This table holds calculated mean nearest-neighbour distance, density and minimum direct gap for 9 crystals of space group R-3m. The calculations used PW91 as implemented in VASP. The mean atomic mass is not a calculated result. It follows from the formula.

| crystal | mean atomic mass (u) | mean nearest-neighbour distance (Å) | density (g/cm³) | minimum direct gap (eV) |
|---|---|---|---|---|
| LaSb5O12 | 52 | 2.043 | 5.9 | 3.2 |
| LiRhO2 | 35 | 2.106 | 6.1 | 1.4 |
| Cs2Sc2SO3 | 54 | 2.463 | 3.3 | 3.0 |
| NaScO2 | 25 | 2.224 | 3.5 | 4.6 |
| SrCaO2 | 40 | 2.486 | 4.2 | 3.6 |
| MgCdSe2 | 74 | 2.797 | 5.5 | 0.8 |
| MgPbSe2 | 97 | 2.874 | 6.4 | 0.9 |
| Cs2Al2SO3 | 50 | 2.253 | 4.0 | 3.6 |
| LiAlO2 | 16 | 1.976 | 3.3 | 6.4 |

Where the mean atomic mass is higher, the mean nearest-neighbour distance is usually larger too. One case against the trend: for LaSb5O12 the mean atomic mass is 52 u and the mean nearest-neighbour distance is 2.043 Å, for NaScO2 the mean atomic mass is 25 u and the mean nearest-neighbour distance is 2.224 Å. The higher mean atomic mass here comes with the smaller mean nearest-neighbour distance.